**The Fermi velocity and density of states near the Fermi level of crystals of two elements**

For 7 crystals of two elements I calculated the Fermi velocity and density of states near the Fermi level with revPBE, using Quantum ESPRESSO, and the following table sets out the results. The crystal structures had been relaxed beforehand with a different method, PBE. One column differs from the others: the mean atomic mass is given by the formula, not by the calculations.

\begin{tabular}{lrrr}
\hline
crystal & mean atomic mass (u) & mean Fermi velocity (×10⁵ m/s) & DOS within 0.2 eV of the Fermi level (states/eV per atom) \\
\hline
Mn3Ge (Cu3Au type) & 59.4 & 1.8 & 1.2 \\
Fe3Ge (Cu3Au type) & 60.0 & 2.9 & 0.8 \\
TiAu3 (I4/mmm) & 159.7 & 3.4 & 0.8 \\
NbN (zinc blende) & 53.5 & 3.7 & 0.7 \\
AlNi (CsCl type) & 42.8 & 7.3 & 0.4 \\
InNi (CsCl type) & 86.8 & 7.4 & 0.5 \\
In2Pt (antifluorite) & 141.6 & 11.0 & 0.4 \\
\hline
\end{tabular}

If I compare two crystals from the table, the one with the higher Fermi velocity more often than not has the lower density of states near the Fermi level. I would point to InNi and AlNi as a case that goes against this. Although InNi has the higher Fermi velocity (7.4 ×10⁵ m/s, compared with 7.3 ×10⁵ m/s), its density of states near the Fermi level (0.5 states/eV per atom) is higher than that of AlNi (0.4 states/eV per atom).